The following table gives calculated values of maximum atomic spin moment, outward shift of the neighbours and maximum gap near the Fermi level for 8 point defects in crystals that contain sulfur. All values were obtained with PBEsol in VASP.

```
crystal    crystal structure                                                   defect  max. spin moment of an atom (μB)  mean outward shift of neighbours (Å)  max. gap near the Fermi level (eV)
MgS                 wurtzite                             Mg vacancy, cell of 35 atoms                             0.260                                   0.0                                 3.1
Na2S                    Pnma               Na vacancy (4-fold site), cell of 23 atoms                             0.112                                   0.1                                 2.2
HfZnCu2S4                I-4                      Zn-on-Hf antisite, cell of 32 atoms                             0.000                                  -0.1                                 1.4
BaB2S4                    Cc          B-on-S antisite (site 1 of 4), cell of 28 atoms                             0.250                                  -0.1                                 1.0
Lu2MnS4               spinel                             Lu vacancy, cell of 27 atoms                             4.057                                   0.1                                 0.6
Sb2S3                      –  Sb-on-S antisite (1-fold site), sheet, cell of 30 atoms                             0.191                                  -0.2                                 0.5
CrCuSO                    Pm                O vacancy (site 1 of 2), cell of 31 atoms                             2.699                                  -0.1                                 0.5
SnS2                       –                Sn-on-S antisite, sheet, cell of 36 atoms                             0.229                                   0.1                                 0.3
```

At the extremes of the table are the Lu vacancy in Lu2MnS4, whose maximum atomic spin moment of 4.057 μB is the largest maximum atomic spin moment listed, and the Zn-on-Hf antisite in HfZnCu2S4, whose maximum atomic spin moment of 0.000 μB is the smallest maximum atomic spin moment. The table offers no clear connection between the maximum atomic spin moment of a crystal and its outward shift of the neighbours.